For 9 sheets that contain selenium, the table lists density of states near the Fermi level, mean nearest-neighbour distance and energy above the bulk as calculated at the PBE+D3(BJ) level in VASP.

| crystal | form | DOS within 0.2 eV of the Fermi level (states/eV per atom) | mean nearest-neighbour distance (Å) | energy above the bulk (J/m²) |
|---|---|---|---|---|
| TiPd2Te4Se2 | single layer | 0.537 | 2.65 | 0.79 |
| TaWSeS3 | 2 layers | 0.487 | 2.45 | 0.59 |
| Hf2TiTe3Se3 | 2 layers | 0.258 | 2.68 | 0.51 |
| Hf3Te3Se2S | single layer | 0.220 | 2.69 | 0.45 |
| ZrSnSe4 | 3 layers | 0.248 | 2.70 | 0.43 |
| Ti2Sn2SeS7 | 2 layers | 0.163 | 2.47 | 0.42 |
| Zr2Sn2Se7S | single layer | 0.188 | 2.65 | 0.38 |
| Sn2TeSe2S | single layer | 0.242 | 2.73 | 0.37 |
| Al2In2Te3Se3 | single layer | 0.085 | 2.60 | 0.33 |

Where the density of states near the Fermi level is higher, the energy above the bulk tends to be higher too. Sn2TeSe2S goes against this. Its density of states near the Fermi level is higher than that of Ti2Sn2SeS7 (0.242 states/eV per atom against 0.163 states/eV per atom), yet its energy above the bulk is lower (0.37 J/m² against 0.42 J/m²). TiPd2Te4Se2 has the highest density of states near the Fermi level in the table, at 0.537 states/eV per atom, and Al2In2Te3Se3 the lowest, at 0.085 states/eV per atom.